### Point defects in crystals that contain zinc: calculated maximum gap near the Fermi level and defect formation energy

Calculations with PBE in Quantum ESPRESSO provide the maximum gap near the Fermi level and defect formation energy of the 9 point defects in crystals that contain zinc compiled below.

\begin{tabular}{lrrrr}
\hline
crystal & crystal structure & defect & max. gap near the Fermi level (eV) & defect formation energy (eV) \\
\hline
Zn2SeS & P-4m2 & S vacancy, −1\% biaxial strain in the (001) plane, cell of 31 atoms & 1.87 & 3.482 \\
ZnSiN2 & P3m1 & Zn vacancy, cell of 35 atoms & 0.80 & 3.081 \\
ZnCd2HgSe4 & P3m1 & Zn vacancy, cell of 31 atoms & 0.28 & 2.900 \\
Zn2GeSnO6 & R3 & Sn-on-Ge antisite, cell of 40 atoms & 1.27 & 0.152 \\
Zn3CdSeS3 & Cm & S vacancy (site 3 of 3), +1.6\% biaxial strain in the (001) plane, cell of 31 atoms & 1.33 & 3.043 \\
InGaZnO4 & R3m & O vacancy (next to 3 In and 1 Zn), cell of 27 atoms & 0.89 & 3.983 \\
ZnBeO2 & P3m1 & O vacancy (next to 3 Be and 1 Zn), cell of 35 atoms & 1.56 & 5.004 \\
Mg7ZnO8 & C2/m & O interstitial, cell of 33 atoms & 3.50 & 2.564 \\
ZnS & P6\_3mc & F interstitial, +2.4\% biaxial strain in the (0001) plane, cell of 33 atoms & 1.92 & -0.606 \\
\hline
\end{tabular}

No clear relation between maximum gap near the Fermi level and defect formation energy is apparent in this table. The smallest maximum gap near the Fermi level in the table is that of the Zn vacancy in ZnCd2HgSe4 (0.28 eV), and the largest maximum gap near the Fermi level is that of the O interstitial in Mg7ZnO8 (3.50 eV). All defects are taken as neutral. Their energies are given for atoms exchanged with the pure elements.